**Calculated lattice parameter a, elastic constant C11 and elastic constant C33 of crystals of space group P6_3mc**

This table holds the lattice parameter a, elastic constant C11 and elastic constant C33 that I calculated for 11 crystals of space group P6_3mc. The calculations were done with SevenNet-0 in SevenNet 0.13.0.

| crystal | a (Å) | C11 (GPa) | C33 (GPa) |
|---|---|---|---|
| MgAuSn | 4.526 | 71 | 60.96 |
| VMnFe4 | 4.643 | 263 | 263.67 |
| CaGaAsO | 3.938 | 86 | 79.52 |
| ErNbInC | 3.347 | 155 | 200.41 |
| ScNbInC | 3.261 | 179 | 180.75 |
| CaInAsO | 4.059 | 77 | 70.91 |
| CaAlAsO | 3.890 | 97 | 96.34 |
| AlIn2N3 | 3.410 | 227 | 268.23 |
| Y2AlN3 | 3.651 | 175 | 152.15 |
| LaNbInC | 3.376 | 102 | 174.99 |
| TaSiC2 | 3.223 | 306 | 320.93 |

The highest elastic constant C11 in the table belongs to TaSiC2 (306 GPa), the lowest to MgAuSn (71 GPa). On the whole, a higher elastic constant C11 goes with a higher elastic constant C33 in this table. This does not hold for VMnFe4 and AlIn2N3. Although VMnFe4 has the higher elastic constant C11 (263 GPa against 227 GPa), its elastic constant C33 of 263.67 GPa is lower than that of AlIn2N3, 268.23 GPa. For the series CaAlAsO 97 GPa, CaGaAsO 86 GPa, CaInAsO 77 GPa, in which one element moves down its group, I find that the elastic constant C11 decreases steadily.